For 8 crystals of space group P1, the table reports lattice parameter c, density, refractive index at 589 nm and lattice parameter b. All entries come from PBEsol calculations run in VASP 6.6.1.

```
crystal          c (Å)  density (g/cm³)  refractive index at 589 nm  b (Å)
Mg2AsP7         7.5917            2.858                        4.08  5.162
CuAsN2          6.5367            5.959                        2.31  5.558
AlCuS2          7.4374            3.540                        3.11  6.450
Ga3InS6         7.0123            3.869                        2.99  6.529
GaIn3S6         7.3510            4.062                        2.91  6.767
Al3GaTe2Se2S2   7.1414            3.947                        3.12  7.138
Al2Ga3InSb3As3  8.4621            5.032                        4.29  7.316
AlGa3In2Sb3As3  8.5585            5.314                        4.16  7.399
```

In general, a higher refractive index at 589 nm goes with a larger lattice parameter c in this table. Ga3InS6 and GaIn3S6 run against this tendency: Ga3InS6 has the higher refractive index at 589 nm of the two (2.99 against 2.91), yet its lattice parameter c is smaller (7.0123 Å against 7.3510 Å).